The distance to the site's neighbours and change in volume per atom listed here for 20 point defects in crystals that contain oxygen are calculated values. We obtained them with MACE-MPA-0 in MACE.

| crystal | crystal structure | defect | mean distance to neighbours (Å) | change in volume (%) |
|---|---|---|---|---|
| LaTi2BiO6 | R32 | N-doped, cell of 30 atoms | 2.0107 | -0.11 |
| W3MoO12 | P4 | 8.33% N | 1.7859 | 2.37 |
| ZrTiPb2O6 | Pmm2 | Ta-doped, cell of 40 atoms | 1.9820 | -3.39 |
| CdSO4 | Pmn2_1 | N-doped, cell of 24 atoms | 1.5478 | -0.31 |
| NbFeO4 | Cmmm | N-doped, +2% biaxial strain in the (001) plane, cell of 24 atoms | 1.9700 | 0.10 |
| LaScSi2O7 | C2 | 14.3% N | 1.6926 | 1.95 |
| CaBi2O4 | Imma | Ge-doped, cell of 28 atoms | 1.8215 | -3.38 |
| SiO2 | Ima2 | 4.17% N | 1.6353 | 0.73 |
| BaSrTi2O6 | I4mm | Nb-doped, cell of 30 atoms | 2.0222 | 0.71 |
| TiSiO4 | Cmmm | N-doped, cell of 24 atoms | 1.8707 | 1.04 |
| Zr3HfO8 | I-42m | Nb-doped, cell of 48 atoms | 1.9374 | -0.60 |
| KNb4O5F | P4/mmm | N-doped, cell of 33 atoms | 2.0626 | 0.40 |
| BaTiO3 | R3m | Ge-doped, cell of 35 atoms | 2.4630 | 7.29 |
| TiO2 | P2_1/c | 12.5% Nb | 2.0824 | 2.91 |
| Sr2TiO4 | I4/mmm | 12.5% Se | 3.0967 | 30.09 |
| Si3GeO8 | P-4 | Al-doped, cell of 24 atoms | 1.7523 | 4.42 |
| YCuO2 | R-3m | P-doped, cell of 52 atoms | 2.0048 | 1.40 |
| Zr2TiGeO8 | Cm | 12.5% N | 2.1266 | -1.66 |
| VInO4 | Cmcm | 16.7% Sn | 2.1095 | -1.19 |
| MgZnO2 | P3m1 | 16.7% Al | 1.8135 | -0.08 |

In this table the change in volume per atom and the distance to the site's neighbours show no clear relation. The distance to the site's neighbours ranges from 1.5478 Å for N-doped CdSO4 to 3.0967 Å for Sr2TiO4 with 12.5% Se.